# Elastic constant C33, lattice parameter a, elastic constant C12 and minimum optical phonon frequency across a set of crystals of space group R32

VASP was used with PBEsol to calculate elastic constant C33, lattice parameter a, elastic constant C12 and minimum optical phonon frequency. The calculations cover 12 crystals of space group R32. The table below gives the results.

| crystal | C33 (GPa) | a (Å) | C12 (GPa) | min. optical phonon at Γ (cm⁻¹) |
|---|---|---|---|---|
| AlGaSe3 | 130 | 6.4418 | 62.4 | 70.08 |
| GaInS3 | 131 | 6.3644 | 79.7 | 64.76 |
| LuYO3 | 190 | 5.6891 | 140.0 | 131.85 |
| Ni3Se2 | 204 | 5.9436 | 114.8 | 158.05 |
| ZnSnO3 | 247 | 5.2776 | 153.5 | 99.04 |
| Ti3Al2W3 | 277 | 7.0872 | 133.7 | 70.77 |
| ScGaO3 | 287 | 5.1536 | 161.7 | 170.73 |
| AlInO3 | 294 | 5.1922 | 169.9 | 149.09 |
| V3S2 | 300 | 5.1015 | 135.3 | 175.84 |
| MgGeO3 | 353 | 5.0122 | 130.8 | 210.08 |
| W5Mo3 | 424 | 7.1047 | 203.5 | 107.09 |
| MgSiO3 | 458 | 4.8577 | 150.0 | 220.47 |

In this table, a higher minimum optical phonon frequency tends to go with a higher elastic constant C33. The tendency has exceptions. Compare ScGaO3 with W5Mo3. The minimum optical phonon frequency is 170.73 cm⁻¹ for ScGaO3 and 107.09 cm⁻¹ for W5Mo3, so it is higher for ScGaO3. The elastic constant C33 is 287 GPa for ScGaO3 and 424 GPa for W5Mo3, which is lower for ScGaO3. Averaged over the 3 crystals that contain gallium, the elastic constant C33 is 183 GPa. Averaged over the others, it is 305 GPa.